### Results on minimum direct gaps for crystals of space group Cm that contain nitrogen

Calculations with GPAW 26.7.0 at the PBEsol level have now been completed for 16 crystals of space group Cm that contain nitrogen, and the table gives their minimum direct gaps. The crystal structures used here had been relaxed beforehand with PBE. Mean atomic masses were taken from the formulas, not from the calculations.

```
crystal     minimum direct gap (eV)  mean atomic mass (u)
SiGeN2O                       3.382                  28.9
ScGaN2                        2.778                  35.7
B6PN5                         1.979                  13.8
YAl2Ga2N5                     1.871                  35.2
YGa3N4                        1.540                  44.3
YScGa2N4                      1.291                  41.2
YAl2In2N5                     1.276                  44.3
YAlInN3                       1.201                  45.5
InAlN2                        1.064                  42.5
Ga2B3As2N3                    0.916                  36.4
AlInBN3                       0.838                  32.4
ScAlIn4N6                     0.771                  51.3
InBN2                         0.770                  38.4
Al2GaIn3N6                    0.767                  46.0
AlGaIn2N4                     0.721                  47.8
AlGa2In3N6                    0.528                  49.6
```

With some exceptions, the crystals whose mean atomic mass is higher show a smaller minimum direct gap. The trend does not hold for YGa3N4 and AlInBN3. Although YGa3N4 has the higher mean atomic mass (44.3 u against 32.4 u), its minimum direct gap is larger: 1.540 eV against 0.838 eV. With almost equal mean atomic masses, 35.7 u for ScGaN2 and 36.4 u for Ga2B3As2N3, the two still differ in minimum direct gap: 2.778 eV against 0.916 eV. At 3.382 eV, the minimum direct gap of SiGeN2O is the largest in the set, while AlGa2In3N6 comes lowest with 0.528 eV.